Crystals of space group P-4m2 that contain silicon: formation energy, density, band gap and volume per atom

The following 15 crystals of space group P-4m2 that contain silicon are listed with their formation energy, density, band gap and volume per atom, as calculated in VASP with r2SCAN.

| crystal | formation energy (eV/atom) | density (g/cm³) | band gap (eV) | volume per atom (Å³) |
|---|---|---|---|---|
| HfSiGe2 | 0.346 | 5.9 | 0.0 | 24.749 |
| Ca3Hf3Si2C2 | −0.267 | 6.3 | 0.0 | 19.382 |
| Si3GeO8 | −2.683 | 2.2 | 5.5 | 17.799 |
| GeSiC2 | −0.018 | 4.7 | 1.8 | 11.102 |
| Si3Ge | 0.014 | 3.1 | 0.6 | 20.742 |
| Si3Pb | 0.284 | 4.9 | 0.0 | 24.551 |
| HfSiO4 | −2.899 | 7.4 | 3.2 | 10.093 |
| VCr5Si2 | −0.234 | 6.7 | 0.0 | 11.420 |
| Si4GeC3 | 0.037 | 3.7 | 0.0 | 12.388 |
| Si3SnO8 | −2.581 | 2.4 | 4.3 | 19.363 |
| HfSiC2 | −0.135 | 7.3 | 0.0 | 13.048 |
| SiGe2Pb | 0.204 | 6.1 | 0.0 | 26.011 |
| Si3Sn | 0.127 | 3.6 | 0.4 | 23.475 |
| SiSn2C | 0.654 | 5.4 | 0.0 | 21.329 |
| Zr2Hf4SiGeO16 | −3.331 | 7.1 | 4.4 | 12.164 |

Volume per atom ranges from 10.093 Å³ for HfSiO4 to 26.011 Å³ for SiGe2Pb. Crystals with a higher formation energy mostly have a larger volume per atom as well. Against the tendency: formation energy −0.018 eV/atom for GeSiC2 and −2.683 eV/atom for Si3GeO8, volume per atom 11.102 Å³ and 17.799 Å³. The volume per atom of GeSiC2 is thus smaller despite its higher formation energy. A further exception is Si4GeC3. Its formation energy of 0.037 eV/atom is higher than that of Ca3Hf3Si2C2 (−0.267 eV/atom), but its volume per atom of 12.388 Å³ is smaller than the 19.382 Å³ of Ca3Hf3Si2C2. Volume per atom increases at every step down the group in the series Si3Ge 20.742 Å³, Si3Sn 23.475 Å³, Si3Pb 24.551 Å³.